# Volume per atom, minimum optical phonon frequency, maximum zone-centre phonon frequency without LO shift and band gap of crystals that contain oxygen from calculation

For this numerical experiment the volume per atom, minimum optical phonon frequency, maximum zone-centre phonon frequency without LO shift and band gap of 6 crystals that contain oxygen were calculated with PBE, using CP2K, and the results are collected in the following table.

| crystal | structure | volume per atom (Å³) | min. optical phonon at Γ (cm⁻¹) | max. phonon at Γ, no LO shift (cm⁻¹) | band gap (eV) |
|---|---|---|---|---|---|
| AlGaCO | R3m | 12.452 | 141.94 | 684.87 | 0.000 |
| TaNbO4 | Cmmm | 11.991 | 102.71 | 611.54 | 0.000 |
| LaYGa2O6 | P-3m1 | 13.699 | 89.81 | 710.12 | 2.409 |
| YV2BiO8 | I-4 | 12.721 | 79.96 | 801.55 | 2.425 |
| Sr2SnO4 | I4/mmm | 15.682 | 78.91 | 627.71 | 2.248 |
| LaYAl2O6 | R32 | 10.820 | -76.84 | 729.58 | 4.648 |

For the 3 crystals that contain yttrium, the mean band gap is 3.161 eV, and for all other crystals in the table it is 0.749 eV. The band gap and the maximum zone-centre phonon frequency without LO shift broadly rise together: crystals whose band gap is larger usually also have a higher maximum zone-centre phonon frequency without LO shift. Not all crystals follow the trend, as Sr2SnO4 and AlGaCO show. The band gap is larger for Sr2SnO4 (2.248 eV versus 0.000 eV), but the maximum zone-centre phonon frequency without LO shift of Sr2SnO4, 627.71 cm⁻¹, is lower than that of AlGaCO, 684.87 cm⁻¹.

As a rule, PBE yields slightly larger volumes than measurement, which leads to slightly low densities. As recorded in the phonon table that follows, imaginary frequencies are written as negative values. Whenever one appears, the structure cannot be regarded as stable in its present form.